## Calculated density of states near the Fermi level and work function of films with (010) faces

Calculations with PW91 in GPAW give the density of states near the Fermi level and work function of the 10 films with (010) faces collected in the table. The calculations use structures that had previously been relaxed with PBE.

| crystal | crystal structure | film | DOS within 0.2 eV of the Fermi level (states/eV per atom) | work function (eV) |
|---|---|---|---|---|
| Ba2InBi(010) | Amm2 | 10.6 Å | 1.0 | 2.8 |
| ZrHfCo4Si4(010) | C2/m | 3.7 Å | 0.9 | 4.6 |
| Ti2SiGe(010) | C2/m | 7.3 Å | 0.8 | 4.0 |
| HfTiSi4(010) | Amm2 | 5.4 Å | 0.8 | 4.5 |
| TiSi2(010) | Fddd | 6.2 Å | 0.6 | 4.7 |
| Ta2AsP(010) | Imm2 | 6.8 Å | 0.5 | 4.8 |
| Ta3CN2(010) | Amm2 | 9.2 Å | 0.5 | 4.5 |
| ZrTiSi2(010) | Pmn2_1 | 20.3 Å | 0.5 | 2.7 |
| PtSi(010) | Pnma | 5.5 Å | 0.4 | 4.9 |
| BaPb(010) | Cmcm | 6.5 Å | 0.3 | 2.0 |

No crystal in the table exceeds PtSi(010) in work function, which reaches 4.9 eV there, and none falls below BaPb(010), at 2.0 eV. There is no obvious connection here between work function and density of states near the Fermi level.